## Lattice parameter a, density and formation energy of crystals of space group P3_212

The lattice parameter a, density and formation energy shown here for 9 crystals of space group P3_212 were obtained by calculation, with PET-OMat-S as the method and UPET 0.3.1 as the program. The mean atomic mass is not a calculated result. It follows directly from the formula.

<table>
<tr><th>crystal</th><th>a (Å)</th><th>mean atomic mass (u)</th><th>density (g/cm³)</th><th>formation energy (eV/atom)</th></tr>
<tr><td>TaSiC</td><td>4.68</td><td>73.7</td><td>10.0</td><td>0.4455</td></tr>
<tr><td>TaSiSn</td><td>5.14</td><td>109.2</td><td>10.1</td><td>-0.0243</td></tr>
<tr><td>TaSiAs</td><td>4.93</td><td>94.7</td><td>9.9</td><td>-0.2185</td></tr>
<tr><td>AlMoGe</td><td>4.86</td><td>65.2</td><td>7.1</td><td>-0.2636</td></tr>
<tr><td>TaGaSi</td><td>4.95</td><td>92.9</td><td>9.8</td><td>-0.2638</td></tr>
<tr><td>HfTaSi</td><td>5.05</td><td>129.2</td><td>12.1</td><td>-0.3050</td></tr>
<tr><td>TaSiGe</td><td>4.91</td><td>93.9</td><td>10.0</td><td>-0.3178</td></tr>
<tr><td>AlMoSi</td><td>4.76</td><td>50.3</td><td>5.8</td><td>-0.3982</td></tr>
<tr><td>TiTaSi</td><td>4.86</td><td>85.6</td><td>8.9</td><td>-0.4081</td></tr>
</table>

The lattice parameter a and the mean atomic mass tend to move together. A larger lattice parameter a usually comes with a higher mean atomic mass, but not in every case. TaSiSn does not fit this tendency: its lattice parameter a is larger than that of HfTaSi (5.14 Å against 5.05 Å), yet its mean atomic mass is lower (109.2 u against 129.2 u). The lattice parameter a spans from 4.68 Å for TaSiC up to 5.14 Å for TaSiSn.